# Data set on crystals that contain boron, with effective electron mass, band gap and effective hole mass

For 9 crystals that contain boron, effective electron mass, band gap and effective hole mass were calculated with PBEsol in GPAW and are given in the table. Relaxation of the structures had been done with r2SCAN, ahead of the calculations listed here.

| crystal | electron mass (mₑ) | band gap (eV) | hole mass (mₑ) |
|---|---|---|---|
| SnPbB2O6 (R-3) | 0.52 | 3.3 | 1.72 |
| CuBSeS (P-4) | 0.50 | 1.7 | 0.58 |
| LiPbBO4 (I-4) | 0.62 | 1.5 | 2.64 |
| B4AsP3 (Cm) | 0.33 | 1.0 | 0.35 |
| InBN2 (P3m1) | 0.18 | 0.9 | 0.38 |
| GaBSbAs (R3m) | 0.29 | 0.7 | 0.15 |
| Al2B3Sb5 (C2) | 0.30 | 0.7 | 0.18 |
| B3SbAsP (P3m1) | 0.31 | 0.5 | 0.25 |
| B2PN (P-4m2) | 0.28 | 0.5 | 0.27 |

In most pairs of crystals, the one with the larger effective hole mass also had the larger band gap. Against this tendency, B3SbAsP had a larger effective hole mass than GaBSbAs (0.25 mₑ and 0.15 mₑ) but a smaller band gap (0.5 eV and 0.7 eV). The 3 crystals that contain antimony had a mean band gap of 0.6 eV, the others one of 1.5 eV.